Point defects in crystals that contain germanium: defect formation energy and gap between filled and empty levels

CP2K calculations at the PBE level provide the defect formation energy and gap between filled and empty levels listed here for 10 point defects in crystals that contain germanium.

| crystal | crystal structure | defect | defect formation energy (eV) | gap between filled and empty levels (eV) |
|---|---|---|---|---|
| SiGe | wurtzite | Si-on-Ge antisite, cell of 48 atoms | -0.204 | 0.42 |
| CaGaGeH | P3m1 | H interstitial, cell of 37 atoms | 1.124 | 0.00 |
| Si5GeN8 | Pm | N vacancy (site 3 of 8), cell of 27 atoms | 5.246 | 0.00 |
| Si3Ge5 | P3m1 | Si vacancy (site 1 of 3), cell of 31 atoms | 2.205 | 0.00 |
| Si7Ge5 | P3m1 | Si vacancy (site 4 of 7), cell of 47 atoms | 3.077 | 0.00 |
| Hf3GeO8 | P-43m | H interstitial, cell of 25 atoms | 3.730 | 0.00 |
| SiGe3S8 | C2 | S vacancy (site 2 of 4), cell of 23 atoms | 1.810 | 1.48 |
| Si3Ge | P3m1 | Ge-on-Si antisite (next to 1 Ge and 3 Si), −1.5% biaxial strain in the (0001) plane, cell of 36 atoms | -0.094 | 0.46 |
| Si2GeN4 | I-42d | Si-on-Ge antisite, cell of 28 atoms | -2.441 | 3.13 |
| SiGe3 | R-3m | Ge-on-Si antisite, cell of 32 atoms | -0.052 | 0.17 |

Defect formation energy and gap between filled and empty levels tend to move in opposite directions here: a larger gap between filled and empty levels mostly comes with a lower defect formation energy. Compared with the Si-on-Ge antisite in SiGe, the S vacancy in SiGe3S8 has the larger gap between filled and empty levels (1.48 eV against 0.42 eV), yet its defect formation energy, at 1.810 eV against -0.204 eV, is higher.